The table below lists 16 crystals of space group P-3m1 with their density of states near the Fermi level and volume per atom, all of them calculated with rev-vdW-DF2 in VASP 6.6.1.

| crystal | DOS within 0.2 eV of the Fermi level (states/eV per atom) | volume per atom (Å³) |
|---|---|---|
| CuAgB2C2 | 0.17 | 9.868 |
| V2Ge2O5 | 0.45 | 11.973 |
| Ni2Ge2O5 | 0.73 | 11.997 |
| Hg2Sb2O5 | 0.19 | 15.223 |
| BaGa2H2 | 0.05 | 17.253 |
| ZrW2S6 | 0.33 | 18.958 |
| NbVSe2S2 | 0.60 | 19.256 |
| GePbC | 0.19 | 20.796 |
| NbPt2Se6 | 0.37 | 21.617 |
| HfPtSe4 | 0.10 | 23.203 |
| Hf2TiSe6 | 0.16 | 23.712 |
| PdMoTe4 | 0.65 | 25.333 |
| Ti2Ge2Te5 | 0.73 | 25.871 |
| In2Se3 | 0.27 | 26.139 |
| Pt2SnTe6 | 0.47 | 26.917 |
| In2SeS2 | 0.44 | 27.464 |

In this table the volume per atom and the density of states near the Fermi level don't show any clear relation to each other. The mean volume per atom is 13.064 Å³ for the 3 crystals that contain oxygen and 22.030 Å³ for all the rest. Of all the crystals here, the volume per atom is largest for In2SeS2 (27.464 Å³) and smallest for CuAgB2C2 (9.868 Å³).